For 6 magnesium vacancies in crystals that contain oxygen, the table gives the defect formation energy and outward shift of the neighbours as calculated with PET-OMat-S+D3(BJ). The calculations were run in UPET 0.3.1.

| crystal | crystal structure | defect | defect formation energy (eV) | mean outward shift of neighbours (Å) |
|---|---|---|---|---|
| MgZn2O3 | P6_3mc | Mg vacancy, cell of 47 atoms | 8.09 | 0.2 |
| MgZn3O4 | P3m1 | Mg vacancy, −2% biaxial strain in the (0001) plane, cell of 31 atoms | 8.16 | 0.1 |
| Mg3ZnO4 | P-42m | Mg vacancy (site 2 of 2), −1% biaxial strain in the (001) plane, cell of 31 atoms | 8.63 | 0.2 |
| Mg2Zn3CdO6 | R3 | Mg vacancy (site 2 of 2), cell of 23 atoms | 8.67 | 0.2 |
| Mg3Zn2CdO6 | P3m1 | Mg vacancy (site 1 of 3), cell of 35 atoms | 8.68 | 0.2 |
| MgO | rock salt | Mg vacancy, cell of 31 atoms | 8.86 | 0.1 |

The two ends of the defect formation energy column are the Mg vacancy in MgO, whose value of 8.86 eV is the highest, and the Mg vacancy in MgZn2O3, whose value of 8.09 eV is the lowest. There is no clear connection here between the defect formation energy and the outward shift of the neighbours.

Each defect is treated as neutral, and its energy is taken with the pure elements as the source and destination of the exchanged atoms.